Computed effective electron mass, volume per atom and effective hole mass of selected crystals that contain gallium

Listed are 11 crystals that contain gallium together with their effective electron mass, volume per atom and effective hole mass. The values were calculated in VASP 6.6.1 with PBE.

```
crystal            electron mass (mₑ)  volume per atom (Å³)  hole mass (mₑ)
LiGaTe2 (I-42d)                  0.24                 30.77           0.339
Al5GaSb2As4 (P1)                 0.08                 25.65           0.170
AlGaIn3As2P3 (Cm)                0.05                 25.21           0.112
Al3Ga2As2P3 (R3m)                0.12                 21.93           0.231
GaAlP2 (Pmc2_1)                  0.32                 20.87           0.340
NbGaC2 (P6_3mc)                  0.50                 13.75           0.756
Ga2In2SiO8 (C2/m)                0.25                 12.49           3.876
YGa2BN4 (Pm)                     0.23                 11.46           1.271
Sc3GaN4 (R-3m)                   0.35                 11.09           0.665
Sc3Ga2N5 (R-3m)                  0.32                 10.83           0.496
ZnAl3GaCdO8 (P-1)                0.28                 10.61           1.308
```

The largest volume per atom in the table belongs to LiGaTe2 (30.77 Å³), the smallest to ZnAl3GaCdO8 (10.61 Å³). Crystals with a larger effective hole mass tend, on the whole, to have a smaller volume per atom. An exception is Ga2In2SiO8 compared with Sc3Ga2N5: its effective hole mass is larger, 3.876 mₑ against 0.496 mₑ, yet its volume per atom, 12.49 Å³, is larger than the 10.83 Å³ of Sc3Ga2N5. With almost equal effective hole mass, namely 0.339 mₑ for LiGaTe2 and 0.340 mₑ for GaAlP2, the two crystals nevertheless show a clear difference in volume per atom: 30.77 Å³ and 20.87 Å³. Averaged over the 3 crystals that contain nitrogen, the volume per atom is 11.13 Å³. For the others it is 20.16 Å³.